Using GPAW with LDA, we computed the work function and density of states near the Fermi level of 15 films with (10-10) faces. The table summarizes the results. Before these calculations, the crystal structures were relaxed with PBE.

```
crystal          crystal structure                     film  work function (eV)  DOS within 0.2 eV of the Fermi level (states/eV per atom)
FeSe(10-10)               wurtzite                   13.5 Å                5.22                                                       1.22
ReMo(10-10)                   R-3m                    6.4 Å                4.73                                                       1.18
Fe3Si2Pb(10-10)                  –   7 Å, Pb at the surface                4.52                                                       1.16
TiAl(10-10)                  P-3m1                    7.7 Å                4.14                                                       1.12
FeGe(10-10)                 P6/mmm                   15.7 Å                4.69                                                       0.95
VMoAs2(10-10)                P-3m1                    5.7 Å                4.95                                                       0.91
TiNb3C2(10-10)                   –  11 Å, Ti at the surface                3.20                                                       0.83
TaNb3C2(10-10)                   –  11 Å, Ta at the surface                3.90                                                       0.78
Ta2N(10-10)              CdI2 type                    8.1 Å                4.23                                                       0.64
Nb3WC2(10-10)                    –   11 Å, W at the surface                4.35                                                       0.62
Mo4AsC3(10-10)                   –  10 Å, As at the surface                5.20                                                       0.60
Na2LiSn(10-10)            P6_3/mmc                   13.0 Å                3.15                                                       0.55
InP(10-10)               NiAs type                   13.4 Å                5.48                                                       0.51
MoC(10-10)                       –   10 Å, C at the surface                4.84                                                       0.41
Al3Cu2(10-10)                P-3m1                   14.4 Å                4.80                                                       0.33
```

Comparing work function with density of states near the Fermi level across the table reveals no clear pattern. In this set, the density of states near the Fermi level is highest for FeSe(10-10) (1.22 states/eV per atom) and lowest for Al3Cu2(10-10) (0.33 states/eV per atom).